The table lists 16 crystals of space group R3m together with their Young's modulus, longitudinal speed of sound, minimum optical phonon frequency and Poisson's ratio. All values were calculated with MACE-MPA-0 in MACE.

| crystal | Young's modulus (GPa) | longitudinal speed of sound (km/s) | min. optical phonon at Γ (cm⁻¹) | Poisson's ratio |
|---|---|---|---|---|
| In4SiPb | 13.6 | 2.359 | 37.2 | 0.428 |
| CdPbTeSe | 39.5 | 2.784 | 46.6 | 0.326 |
| GeTe | 38.6 | 2.957 | 109.5 | 0.292 |
| BaZrPI | 47.0 | 3.296 | 58.5 | 0.271 |
| Li2Ag | 24.2 | 3.332 | 124.1 | 0.367 |
| ZnRuAs2 | 20.7 | 3.499 | 44.7 | 0.446 |
| Ga2In5As7 | 57.8 | 3.958 | 24.4 | 0.317 |
| GdYO2 | 80.3 | 4.529 | 77.5 | 0.339 |
| In5AsP3N | 70.9 | 4.556 | 34.6 | 0.329 |
| ZrTiSn2O6 | 56.3 | 4.763 | 42.3 | 0.404 |
| Ga2In3AsP4 | 78.8 | 4.845 | 40.1 | 0.302 |
| NbGaC2 | 95.0 | 5.096 | 77.4 | 0.344 |
| TiAl2Co | 52.6 | 5.396 | 69.4 | 0.420 |
| Al4In3As3P4 | 83.6 | 5.474 | 32.7 | 0.315 |
| HfTi2Nb2N5 | 322.3 | 7.312 | 76.6 | 0.310 |
| Ti2NbVN4 | 320.0 | 8.119 | 105.2 | 0.290 |

- The highest minimum optical phonon frequency in the table belongs to Li2Ag, at 124.1 cm⁻¹. The lowest belongs to Ga2In5As7, at 24.4 cm⁻¹.
- Plotting the Poisson's ratio against the minimum optical phonon frequency would give a scattered picture. In this table the two show no clear connection.
- Of the crystals in the table, 5 contain indium. Their average minimum optical phonon frequency is 33.8 cm⁻¹. For the remaining crystals the average is 75.6 cm⁻¹.

A calculation like this cannot settle whether a crystal can be made. Several of the crystals here exist only on paper.